This table lists band gap and maximum zone-centre phonon frequency without LO shift for 6 elemental crystals, all calculated with r2SCAN+D3(BJ) in VASP 6.6.1.

| crystal | structure | band gap (eV) | max. phonon at Γ, no LO shift (cm⁻¹) |
|---|---|---|---|
| As | R-3m | 0.0 | 259.22 |
| Se | P3_121 | 1.1 | 234.37 |
| S | P3_221 | 2.2 | 508.56 |
| N | C2/c | 7.8 | 2497.16 |
| S | P3_121 | 2.2 | 486.72 |
| C | diamond | 4.3 | 1331.30 |

The highest maximum zone-centre phonon frequency without LO shift in the table belongs to N, at 2497.16 cm⁻¹, and the lowest to Se, at 234.37 cm⁻¹. In most cases, a crystal with a higher maximum zone-centre phonon frequency without LO shift also has a larger band gap. It doesn't hold for As compared with Se. Its maximum zone-centre phonon frequency without LO shift is higher (259.22 cm⁻¹ against 234.37 cm⁻¹), yet its band gap, at 0.0 eV, is smaller than that of Se, at 1.1 eV.